Longitudinal speed of sound, volume per atom and density of states near the Fermi level in crystals that contain tantalum

Here we compare longitudinal speed of sound, volume per atom and density of states near the Fermi level for 13 crystals that contain tantalum. The values come from calculations with PBE, run in CP2K.

```
crystal            longitudinal speed of sound (km/s)  volume per atom (Å³)  DOS within 0.2 eV of the Fermi level (states/eV per atom)
TaN (WC type)                                     6.6                10.828                                                      0.032
TaNbN2 (Pmm2)                                     7.4                10.877                                                      0.061
TaNbN2 (Imm2)                                     7.5                10.884                                                      0.064
Ta3WC4 (Pm-3m)                                    6.6                10.903                                                      0.347
TaC (rock salt)                                   6.6                11.085                                                      0.309
Ta2CS (R-3m)                                      5.2                13.790                                                      0.341
TaSi2 (I4/mmm)                                    6.4                14.686                                                      0.279
TaAlRu2 (Heusler)                                 6.1                14.701                                                      0.030
TaNbP2 (Pmm2)                                     6.4                15.984                                                      0.200
Ta2SiGe (Pmm2)                                    4.6                16.545                                                      0.368
TaW (Cmmm)                                        4.4                16.906                                                      0.753
TaGe (rock salt)                                  4.5                18.169                                                      0.612
TaSi3Ge4 (P-43m)                                  4.6                23.346                                                      0.450
```

Volume per atom and longitudinal speed of sound tend to move in opposite directions. Where the volume per atom is larger, the longitudinal speed of sound is mostly lower. Take TaNbP2 and Ta2CS. TaNbP2 has the larger volume per atom, 15.984 Å³ against 13.790 Å³. But its longitudinal speed of sound is higher, 6.4 km/s against 5.2 km/s. Split the table in two. The 3 crystals that contain germanium average 4.6 km/s in longitudinal speed of sound, the others 6.3 km/s. Longitudinal speed of sound spans from 4.4 km/s for TaW to 7.5 km/s for TaNbN2 (Imm2). So TaNbN2 (Imm2) has the highest longitudinal speed of sound and TaW the lowest longitudinal speed of sound.